For 14 films that contain boron, the work function and density of states near the Fermi level below were calculated with PBEsol in Quantum ESPRESSO 7.5.

| crystal | crystal structure | film | work function (eV) | DOS within 0.2 eV of the Fermi level (states/eV per atom) |
|---|---|---|---|---|
| BeAlB(110) | half-Heusler | 7.0 Å | 4.516 | 0.1 |
| GaBSbN(11-20) | P3m1 | 5.2 Å | 4.604 | 0.2 |
| RhB(10-10) | NiAs type | 11.6 Å | 4.488 | 0.2 |
| Ir2Ru3B10(100) | – | 7 Å, Ir at the surface | 5.292 | 0.3 |
| SrHfB2C2(11-20) | P-3m1 | 8.9 Å | 2.680 | 0.4 |
| MoB4(110) | Immm | 5.1 Å | 5.031 | 0.4 |
| W2Mo5B14(11-20) | – | 11 Å, W at the surface | 5.321 | 0.5 |
| Co4BP3(001) | – | 11 Å, B at the surface | 4.936 | 0.5 |
| FeNiB2(010) | Amm2 | 5.7 Å | 4.820 | 0.5 |
| TaNiB2(001) | Pnma | 8.1 Å | 4.952 | 0.5 |
| Y2ZrB6(11-20) | – | 10 Å, Zr at the surface | 3.867 | 0.6 |
| Ga2Fe5B3(001) | – | 7 Å, Ga at the surface | 4.299 | 0.7 |
| Ta2B(001) | Pbcn | 5.6 Å | 4.332 | 0.9 |
| FeCoNi2B2(110) | Fmm2 | 7.2 Å | 4.704 | 0.9 |

Knowing the work function of a crystal in this table says little about its density of states near the Fermi level. The largest work function belongs to W2Mo5B14(11-20), the smallest to SrHfB2C2(11-20).